Using MACE at the MACE-MPA-0 level, we obtained the bulk modulus, longitudinal speed of sound and transverse speed of sound of 15 crystals that contain ruthenium, as listed below.

\begin{tabular}{lrrrr}
\hline
crystal & structure & bulk modulus (GPa) & longitudinal speed of sound (km/s) & transverse speed of sound (km/s) \\
\hline
NbAlRu2 & P4/mmm & 262.04 & 6.85 & 3.6 \\
Ru5Si3Ge2 & P2/m & 291.33 & 6.77 & 3.3 \\
Ru2SiGe & P4/mmm & 285.58 & 6.61 & 3.2 \\
Ti2FeRu & P4/mmm & 191.83 & 6.60 & 3.7 \\
CoNiRu & P3m1 & 228.06 & 6.30 & 3.5 \\
NiPdRu2Si4 & Pm & 172.05 & 6.29 & 3.5 \\
CoNiRu & I4mm & 227.07 & 6.21 & 3.5 \\
Ba2HfRuO6 & P4/mmm & 164.00 & 6.01 & 3.3 \\
Co2NiRu & P3m1 & 209.14 & 5.96 & 3.3 \\
Co3PtRuSi10 & Imm2 & 165.32 & 5.87 & 2.2 \\
NiPtRu2 & Cm & 260.26 & 5.60 & 3.1 \\
Ru8SiGe7 & R3 & 171.83 & 5.49 & 3.0 \\
NiCu3Ru2 & P-3m1 & 187.67 & 5.33 & 2.7 \\
RuOs3GeSn3 & P1 & 167.31 & 4.43 & 2.4 \\
Na4PtRuSb4 & C2/m & 29.79 & 2.82 & 1.4 \\
\hline
\end{tabular}

Of all entries, Ru5Si3Ge2 has the highest bulk modulus (291.33 GPa) and Na4PtRuSb4 the lowest (29.79 GPa). A higher longitudinal speed of sound is, for most entries, accompanied by a higher bulk modulus. Exceptions do occur. NiPdRu2Si4 has a higher longitudinal speed of sound than NiPtRu2 (6.29 km/s against 5.60 km/s), yet its bulk modulus is lower (172.05 GPa against 260.26 GPa). Nor does the tendency hold for Ba2HfRuO6 and NiCu3Ru2. Here the longitudinal speed of sound of Ba2HfRuO6, 6.01 km/s, is higher than the 5.33 km/s of NiCu3Ru2, but the corresponding bulk modulus values are 164.00 GPa and 187.67 GPa, so the bulk modulus of Ba2HfRuO6 is lower. Of the crystals in the table, 3 contain platinum. Their mean bulk modulus is 151.79 GPa, whereas that of the others is 213.16 GPa.

Whether each of these crystals can actually be made is not established by such calculations. Some are known only on paper.